Computed mean nearest-neighbour distance and formation energy for crystals of space group Pmm2

This table brings together 18 crystals of space group Pmm2 and reports their mean nearest-neighbour distance and formation energy, which we compute with PBE in SIESTA 5.4.2. The calculations play no part in the mean atomic mass, which the formula already gives.

| crystal | mean atomic mass (u) | mean nearest-neighbour distance (Å) | formation energy (eV/atom) |
|---|---|---|---|
| AgIrW2 | 166.94 | 2.78 | 0.2567 |
| In3Au3Sb2 | 147.36 | 2.82 | 0.0119 |
| In3Cu2Au2Sn | 123.03 | 2.75 | -0.0497 |
| BaSrAl2Pt2 | 111.51 | 2.82 | -0.8073 |
| MnNi2Pt | 91.85 | 2.56 | -0.1401 |
| AlIn7As8 | 89.38 | 2.64 | -0.2839 |
| Ta2NbCrP4 | 78.84 | 2.46 | -0.7984 |
| BaZrNbPbO6 | 62.47 | 2.20 | -2.7913 |
| Hf2TiNbSi8 | 60.20 | 2.55 | -0.5235 |
| Ba2NbSnO6 | 58.23 | 2.21 | -2.5952 |
| ZnCdSnO3 | 57.42 | 2.05 | -1.1452 |
| InCuSO | 56.61 | 2.19 | -0.6616 |
| AuSn2PO6 | 56.14 | 2.00 | -0.8654 |
| Ti3Zn | 52.25 | 2.81 | -0.0819 |
| MgCdSnO3 | 50.57 | 2.06 | -1.5412 |
| TiMoSi2 | 50.00 | 2.63 | -0.4034 |
| TiAlSb2O6 | 41.44 | 1.94 | -1.9878 |
| CaS3 | 34.06 | 2.51 | -0.9565 |

The formation energy and the mean nearest-neighbour distance mostly rise together in this table. MnNi2Pt and BaSrAl2Pt2 run against this trend: MnNi2Pt has the higher formation energy (-0.1401 eV/atom against -0.8073 eV/atom), yet its mean nearest-neighbour distance is smaller, 2.56 Å against 2.82 Å. We also find the reverse behaviour for AuSn2PO6 and Ba2NbSnO6: the formation energy of AuSn2PO6 (-0.8654 eV/atom) is higher than that of Ba2NbSnO6 (-2.5952 eV/atom), but the mean nearest-neighbour distance of AuSn2PO6 (2.00 Å) is smaller than that of Ba2NbSnO6 (2.21 Å).